### Shortest interatomic distance, density and minimum direct gap for crystals with the zinc-blende structure

The table lists the shortest interatomic distance, density and minimum direct gap of 11 crystals with the zinc-blende structure, calculated with PBEsol in the unnamed code.

| crystal | shortest distance (Å) | density (g/cm³) | minimum direct gap (eV) |
|---|---|---|---|
| AlSb | 2.67 | 4.23 | 1.48 |
| ZnTe | 2.63 | 5.74 | 1.24 |
| PbTe | 3.12 | 5.94 | 1.11 |
| BAs | 2.06 | 5.25 | 3.25 |
| BeS | 2.10 | 2.41 | 5.54 |
| AlN | 1.90 | 3.25 | 4.06 |
| GaAs | 2.45 | 5.30 | 0.42 |
| GaP | 2.35 | 4.16 | 1.80 |
| BN | 1.56 | 3.52 | 8.81 |
| BP | 1.96 | 3.01 | 3.38 |
| GaN | 1.95 | 6.11 | 1.70 |

The minimum direct gap is largest for BN (8.81 eV) and smallest for GaAs (0.42 eV). Minimum direct gap and density mostly run opposite: a larger minimum direct gap usually means a lower density.

Counterexample: GaN and GaAs. Minimum direct gap: 1.70 eV and 0.42 eV. Density: 6.11 g/cm³ and 5.30 g/cm³. So GaN has the larger minimum direct gap and yet the higher density. A further counterexample is BN compared with BP. Its minimum direct gap is larger (8.81 eV against 3.38 eV), and its density is nevertheless higher (3.52 g/cm³ against 3.01 g/cm³).